Here we collect the volume per atom and density of 13 crystals that contain silver. Every value was calculated with PBE, using VASP 6.6.1.

```
crystal,volume per atom (Å³),density (g/cm³)
Cs2AlAgI6 (P4/mmm),41.557,4.644
Al5Cu3Ag2 (C2/m),15.551,5.780
Li3Ag3SbAs (P3m1),19.339,5.808
TiTl2AgF6 (Fm-3m),18.473,6.099
Ag2BC2 (I4/mmm),13.162,6.322
AgNbO3 (cubic perovskite),12.705,6.503
AgBO2 (I-42d),9.482,6.597
KYAg8 (C2/m),22.819,7.211
AlNiCuAg (F-43m),13.676,7.804
NiAg5Sn2 (Pmm2),18.289,9.482
AgMo3 (Pm-3n),16.022,10.253
La2AlAgAu4 (R-3m),22.702,10.976
InCuAgAu (Pmm2),17.791,11.275
```

No crystal here goes above the density of InCuAgAu, which is 11.275 g/cm³, or below that of Cs2AlAgI6, which is 4.644 g/cm³. For these crystals, the volume per atom and the density appear to vary independently of each other. It helps to remember that density is simply the mean atomic mass divided by the volume per atom. For masses in u and volumes in Å³, the conversion to g/cm³ is a multiplication by 1.6605. KYAg8 and La2AlAgAu4 are almost twins in volume per atom (22.819 Å³ and 22.702 Å³) but not in density, where they reach 7.211 g/cm³ and 10.976 g/cm³.